### Table of ionisation energy, electron affinity and minimum direct gap for films with (010) faces

This table gives the ionisation energy, electron affinity and minimum direct gap of 7 films with (010) faces. The values are results of calculations with BLYP in VASP. A prior relaxation with PBEsol provided the crystal structures.

```
crystal         crystal structure    film  ionisation energy (eV)  electron affinity (eV)  minimum direct gap (eV)
ZrO2(010)                    Pnma   8.0 Å                     7.1                    2.54                     4.58
ZrHfO4(010)                    Pc  15.1 Å                     6.9                    3.42                     3.56
HfSiO4(010)                  Cmmm   9.8 Å                     6.7                    5.57                     1.08
La2MgTiO6(010)             P2_1/c  11.1 Å                     5.6                    2.69                     3.02
Ta2O5(010)                   Cmmm  19.5 Å                     5.4                    4.47                     1.97
Al2GaN3(010)                 Imm2  14.1 Å                     5.4                    3.04                     2.60
SiGeP2(010)                    Cm   6.9 Å                     4.7                    4.35                     0.57
```

On the whole, the ionisation energy is higher where the minimum direct gap is larger. This is a tendency, not a law. Compare Al2GaN3(010) and HfSiO4(010). The minimum direct gap of Al2GaN3(010) is larger, at 2.60 eV against 1.08 eV. Yet its ionisation energy is lower: 5.4 eV against 6.7 eV. At the top of the range lies ZrO2(010), with an ionisation energy of 7.1 eV. At the bottom lies SiGeP2(010), with 4.7 eV.